**Computed distance to the site's neighbours and density of states near the Fermi level for tantalum-doped crystals**

For 12 tantalum-doped crystals, the table gives the distance to the site's neighbours and density of states near the Fermi level obtained from r2SCAN calculations in the unnamed code.

```
crystal    crystal structure                      defect  mean distance to neighbours (Å)  DOS within 0.4 eV of the Fermi level (states/eV per atom)
ThIr2            cubic Laves  Ta-doped, cell of 24 atoms                           3.1206                                                      0.830
Nb3Ir                  Pm-3n  Ta-doped, cell of 32 atoms                           2.9892                                                      0.685
ZrNi2Si2              I4/mmm  Ta-doped, cell of 25 atoms                           2.9499                                                      0.570
AlRu               CsCl type  Ta-doped, cell of 32 atoms                           2.7475                                                      0.569
Hf4Co7Ge6              Im-3m  Ta-doped, cell of 34 atoms                           2.7424                                                      0.545
Hf5Ge3              P6_3/mcm  Ta-doped, cell of 32 atoms                           3.1820                                                      0.492
Nb3S4                 P6_3/m  Ta-doped, cell of 28 atoms                           2.6131                                                      0.415
Nb4N3                 I4/mmm  Ta-doped, cell of 35 atoms                           2.1786                                                      0.374
ZrTe                 WC type  Ta-doped, cell of 36 atoms                           2.8765                                                      0.320
ThWB4                   Cmmm  Ta-doped, cell of 24 atoms                           2.4635                                                      0.230
Ba2Nb5O9              P4/mmm  Ta-doped, cell of 32 atoms                           2.0848                                                      0.176
Li2NbOsO6                R-3  Ta-doped, cell of 40 atoms                           1.9762                                                      0.093
```

At 0.830 states/eV per atom, the density of states near the Fermi level of Ta-doped ThIr2 is the highest in the set. That of Ta-doped Li2NbOsO6, 0.093 states/eV per atom, is the lowest. Crystals with a larger distance to the site's neighbours mostly have a higher density of states near the Fermi level as well. An exception is Ta-doped Hf5Ge3 against Ta-doped ZrNi2Si2: Ta-doped Hf5Ge3 has the larger distance to the site's neighbours of the two (3.1820 Å against 2.9499 Å), yet its density of states near the Fermi level of 0.492 states/eV per atom is lower than that of Ta-doped ZrNi2Si2 (0.570 states/eV per atom).